**Crystals of space group Ama2: formation energy and volume per atom**

We use SIESTA with PBEsol to calculate the formation energy and volume per atom of 12 crystals of space group Ama2. The table shows the results.

| crystal | formation energy (eV/atom) | volume per atom (Å³) |
|---|---|---|
| NbV2Ga | -0.17 | 14.54 |
| NbV2In | 0.11 | 16.21 |
| NbV2Al | -0.12 | 14.78 |
| SrCu2SnSe4 | -0.69 | 24.48 |
| NbV2Zn | -0.01 | 14.26 |
| VMnZn | 0.03 | 12.41 |
| In2CuAgSe4 | -0.31 | 26.47 |
| MnZnW | 0.09 | 12.81 |
| LaMoP3 | -0.39 | 23.46 |
| SrTiCu2Se4 | -0.92 | 23.36 |
| TaMnZn | -0.13 | 13.47 |
| SrCu2PbSe4 | -0.63 | 24.68 |

The volume per atom and the formation energy mostly move in opposite directions: a larger volume per atom usually comes with a lower formation energy. Compared with TaMnZn, NbV2In goes against the trend. It has a larger volume per atom, 16.21 Å³ instead of 13.47 Å³, and still its formation energy of 0.11 eV/atom is higher than the -0.13 eV/atom of TaMnZn. In2CuAgSe4 and SrTiCu2Se4 also break the trend. The volume per atom of In2CuAgSe4 is larger (26.47 Å³ versus 23.36 Å³), yet In2CuAgSe4 has a higher formation energy, -0.31 eV/atom against -0.92 eV/atom. Of all the crystals here, In2CuAgSe4 shows the largest volume per atom, at 26.47 Å³, while VMnZn shows the smallest volume per atom, at 12.41 Å³.